We calculated the change in volume per atom and distance to the site's neighbours of 14 gallium-doped crystals with r2SCAN, using the unnamed plane-wave code, and collected the results in the table.

```
crystal	crystal structure	defect	change in volume (%)	mean distance to neighbours (Å)
YMgAg	P-62m	Ga-doped, cell of 27 atoms	-0.4	3.0302
Al2AsP	P3m1	Ga-doped, cell of 48 atoms	0.0	2.4202
CuAgHgSiSe4	I-4	Ga-doped, cell of 32 atoms	-0.5	2.6283
InCuO2	R-3m	Ga-doped, cell of 28 atoms	-3.1	2.0172
Zn2Si2As3P	C2	Ga-doped, cell of 48 atoms	0.4	2.4073
Si	I4_1/amd	Ga-doped, +1% biaxial strain in the (001) plane, cell of 54 atoms	-0.1	2.3865
LaRhSi3	I4mm	Ga-doped, cell of 25 atoms	0.7	2.6603
SiGe5N8	Pm	Ga-doped, cell of 28 atoms	0.9	1.8927
Cu2ZnSnSe4	I-4	Ga-doped, cell of 32 atoms	2.4	2.4573
Mg2ZnCdO4	Cm	Ga-doped, cell of 32 atoms	-1.0	2.0623
C	P6_3/mmc	Ga-doped, cell of 72 atoms	2.6	1.7967
HfSiC2	P3m1	Ga-doped, cell of 72 atoms	0.4	2.1175
ZrTiSi2	Pmn2_1	Ga-doped, cell of 32 atoms	0.6	2.6839
Si7Sn	R3	Ga-doped, cell of 32 atoms	-1.6	2.4461
```

There is no clear tendency between distance to the site's neighbours and change in volume per atom among these crystals. The largest change in volume per atom in the table belongs to Ga-doped C (2.6 %), the smallest to Ga-doped InCuO2 (-3.1 %). With 2.4202 Å and 2.4573 Å, Ga-doped Al2AsP and Ga-doped Cu2ZnSnSe4 are close in distance to the site's neighbours, yet their change in volume per atom is quite different, 0.0 % and 2.4 %.